Calculations with PBEsol in GPAW supplied the mean nearest-neighbour distance and density of states near the Fermi level shown here for 16 crystals of space group P3m1.

```
crystal     mean nearest-neighbour distance (Å)  DOS within 0.2 eV of the Fermi level (states/eV per atom)
AlGePbH                                    2.12                                                      0.121
SiGe4Pb3                                   2.57                                                      0.147
BeGeBi2                                    2.58                                                      0.190
LiGaTe2                                    2.76                                                      0.264
Ge2Pb5C3                                   2.44                                                      0.276
In2NiCu2Au                                 2.62                                                      0.293
ZrSi3SnC3                                  2.02                                                      0.294
MgZnGa2Ge2                                 2.68                                                      0.334
Zn5In3                                     2.79                                                      0.375
TaWMo3P5                                   2.45                                                      0.400
Ge2SnPb4C3                                 2.36                                                      0.412
TaVN2                                      1.90                                                      0.418
TaMoCO                                     2.17                                                      0.520
InNiAg2                                    2.67                                                      0.534
CoAg                                       2.53                                                      0.564
NiIrRu2                                    2.56                                                      1.007
```

Sorted by density of states near the Fermi level, the crystals fall in no recognizable order of mean nearest-neighbour distance. Similar density of states near the Fermi level need not mean similar mean nearest-neighbour distance: In2NiCu2Au (0.293 states/eV per atom, 2.62 Å) and ZrSi3SnC3 (0.294 states/eV per atom, 2.02 Å) show this.